Calculated values of minimum direct gaps are reported here for 11 crystals of space group Imm2. They were obtained with VASP at the r2SCAN level. Prior to these calculations, the geometries were optimised with PBE. The mean atomic mass requires no calculation, being determined by the composition of each crystal.

| crystal | minimum direct gap (eV) | mean atomic mass (u) |
|---|---|---|
| AlGa3InSb5 | 0.2 | 95.98 |
| In2Se3 | 0.6 | 93.31 |
| RbK3Te4Se | 1.0 | 88.01 |
| GaIn4As3P2 | 0.3 | 81.57 |
| ZrTiPb2O6 | 3.2 | 64.95 |
| ScAlBi2O6 | 2.5 | 58.59 |
| Al3Ga2As3P2 | 1.7 | 50.71 |
| Si2Ge | 1.3 | 42.93 |
| Ge2N2O | 3.3 | 37.85 |
| SrAl2SnO6 | 1.8 | 35.63 |
| LaScAl2O6 | 4.2 | 33.38 |

The minimum direct gap ranges from 0.2 eV for AlGa3InSb5 to 4.2 eV for LaScAl2O6. Crystals with a higher mean atomic mass generally have a smaller minimum direct gap, although the trend is not without exceptions. ZrTiPb2O6 and Si2Ge provide a counterexample. The mean atomic mass of ZrTiPb2O6 is higher (64.95 u against 42.93 u), but the minimum direct gap of ZrTiPb2O6 is larger (3.2 eV against 1.3 eV). Of the crystals listed, 5 contain oxygen. Their minimum direct gap averages 3.0 eV, whereas the remaining crystals average 0.8 eV.